For 6 crystals that contain gallium, we calculated the maximum zone-centre phonon frequency without LO shift and basal-plane phonon-limited resistivity at 300 K with PBEsol, using the unnamed code. The results are collected in the table that follows.

| crystal | structure | max. phonon at Γ, no LO shift (cm⁻¹) | basal-plane phonon-limited resistivity at 300 K (μΩ cm) |
|---|---|---|---|
| TiGa2Ag | I-4m2 | 243.9 | 38.10 |
| Ga4CuIr | I422 | 285.7 | 26.62 |
| NbGa3 | I4/mmm | 250.3 | 24.37 |
| Nb2GaC | P6_3/mmc | 656.7 | 16.87 |
| TiGa3 | I4/mmm | 276.0 | 11.35 |
| GaAg2Au | P-6m2 | 192.3 | 6.28 |

Knowing the basal-plane phonon-limited resistivity at 300 K of a crystal here tells us little about its maximum zone-centre phonon frequency without LO shift. Of all the crystals in the table, Nb2GaC has the highest maximum zone-centre phonon frequency without LO shift, at 656.7 cm⁻¹, and GaAg2Au has the lowest, at 192.3 cm⁻¹.